# On the mean nearest-neighbour distance, elastic constant C44 and shear modulus of crystals that contain titanium

We calculated the mean nearest-neighbour distance, elastic constant C44 and shear modulus of 7 crystals that contain titanium with CHGNet 0.3.0 in the chgnet package. The table reports the results.

| crystal | structure | mean nearest-neighbour distance (Å) | C44 (GPa) | shear modulus (GPa) |
|---|---|---|---|---|
| Ti2MnSnO6 | R3 | 1.98 | 30.97 | 40 |
| Ba2TiO4 | I4/mmm | 2.24 | 33.79 | 43 |
| TiNiO3 | R-3 | 1.92 | 55.67 | 56 |
| MgTi2NiO6 | R3 | 1.91 | 52.82 | 58 |
| La2TiFeO6 | P4/mmm | 2.13 | 49.37 | 58 |
| TiAg2MoO6 | P4/mmm | 2.07 | 42.84 | 62 |
| Sr2TiMnO6 | P4/mmm | 2.10 | 78.62 | 73 |

- Of all crystals in the table, Sr2TiMnO6 has the highest shear modulus, at 73 GPa. The lowest shear modulus belongs to Ti2MnSnO6, at 40 GPa.
- Where the shear modulus is higher, the elastic constant C44 is usually higher too.
- TiAg2MoO6 and TiNiO3 form an exception. The shear modulus of TiAg2MoO6 (62 GPa) is higher than that of TiNiO3 (56 GPa). Even so, the elastic constant C44 of TiAg2MoO6 (42.84 GPa) is lower than that of TiNiO3 (55.67 GPa).